### Band gaps computed for crystals that contain phosphorus

We used Quantum ESPRESSO 7.5 with PBE+D3 to calculate the band gaps of 8 crystals that contain phosphorus, and the table summarizes what came out. The geometries used here come from earlier relaxations with LDA. The mean atomic mass listed in the table is taken from the formula rather than from the calculations.

| crystal | band gap (eV) | mean atomic mass (u) |
|---|---|---|
| Al3Ga3As5P (P3m1) | 1.2 | 58.0 |
| Al3In3As5P (P3m1) | 0.7 | 69.2 |
| In3AsP2 (P3m1) | 0.4 | 80.2 |
| AlIn4SbAsP3 (Pm) | 0.0 | 77.6 |
| Al2InP3 (P3m1) | 1.3 | 43.6 |
| Al3Sb3As5P (P3m1) | 0.0 | 71.0 |
| AlIn4Sb2P3 (Cm) | 0.0 | 82.3 |
| AlIn4As2P3 (Cm) | 0.6 | 72.9 |

Taken as a group, the 3 crystals that contain antimony average 0.0 eV in band gap, against 0.8 eV for all other entries. As a rule, though not in every case, the crystals with a larger band gap are those with a lower mean atomic mass. In3AsP2 and Al3Sb3As5P run against this tendency. Although the band gap of In3AsP2 is larger, 0.4 eV as against 0.0 eV, its mean atomic mass (80.2 u) is higher than that of Al3Sb3As5P (71.0 u).

Measured band gaps are usually larger than those calculated with PBE+D3.